# A table of electron affinity and minimum direct gap for films with (010) faces that contain oxygen

Below are 6 films with (010) faces that contain oxygen. For each one the table gives the electron affinity and minimum direct gap, as calculated with PBEsol in GPAW with local orbitals.

```
crystal         crystal structure    film  electron affinity (eV)  minimum direct gap (eV)
Nb2O5(010)                   Pmmn  12.9 Å                   4.843                     2.06
ZrHfO4(010)                    Pc  15.7 Å                   3.793                     3.58
HfTiO4(010)                P2_1/m   5.8 Å                   3.590                     4.05
AlInCu2O4(010)               C2/m   4.6 Å                   4.224                     0.46
NbNO(010)                  P2_1/c   7.5 Å                   2.361                     0.92
SnSiO4(010)                    Pc  16.0 Å                   5.386                     2.83
```

Knowing the minimum direct gap of a crystal in this set tells you little about its electron affinity.